**Formation energy, density and mean nearest-neighbour distance of crystals of space group P-6m2**

For 11 crystals of space group P-6m2 I computed the formation energy, density and mean nearest-neighbour distance with PET-MAD-S 1.6. The calculations were carried out in UPET, and the table summarizes the results.

| crystal | formation energy (eV/atom) | density (g/cm³) | mean nearest-neighbour distance (Å) |
|---|---|---|---|
| Li2CuAgF4 | −2.137 | 5.31 | 2.0985 |
| ZrNb5N6 | −1.437 | 8.11 | 2.2125 |
| HfGaAs2F | −1.007 | 6.82 | 2.3938 |
| ScZn2S3F | −1.657 | 4.42 | 2.4109 |
| BaP | −1.203 | 4.23 | 2.8215 |
| Pb3TeSe2 | −0.470 | 6.50 | 3.0564 |
| K3BrCl2 | −2.167 | 2.26 | 3.1825 |
| CaYMg4 | −0.129 | 2.29 | 3.2191 |
| BaYMg4 | −0.080 | 2.98 | 3.2843 |
| Rb3BrCl2 | −2.159 | 2.99 | 3.3340 |
| Cs3BrCl2 | −2.188 | 3.43 | 3.5235 |

I find the highest density for ZrNb5N6 (8.11 g/cm³) and the lowest density for K3BrCl2 (2.26 g/cm³). On the whole, the density falls as the mean nearest-neighbour distance rises: where the mean nearest-neighbour distance is larger, the density is mostly lower. An exception is Cs3BrCl2: its mean nearest-neighbour distance of 3.5235 Å is larger than that of K3BrCl2 (3.1825 Å), but its density is higher, 3.43 g/cm³ compared with 2.26 g/cm³. The comparison of HfGaAs2F with Li2CuAgF4 runs against the tendency too: the mean nearest-neighbour distance is larger for HfGaAs2F (2.3938 Å) than for Li2CuAgF4 (2.0985 Å), but the density of HfGaAs2F (6.82 g/cm³) is higher than the 5.31 g/cm³ I calculate for Li2CuAgF4. A similar mean nearest-neighbour distance does not imply a similar density here. The mean nearest-neighbour distance of HfGaAs2F is 2.3938 Å and that of ScZn2S3F is 2.4109 Å, but their densities are 6.82 g/cm³ and 4.42 g/cm³. In the series K3BrCl2 2.26 g/cm³, Rb3BrCl2 2.99 g/cm³, Cs3BrCl2 3.43 g/cm³, where only one element changes down a group, the density rises at every step.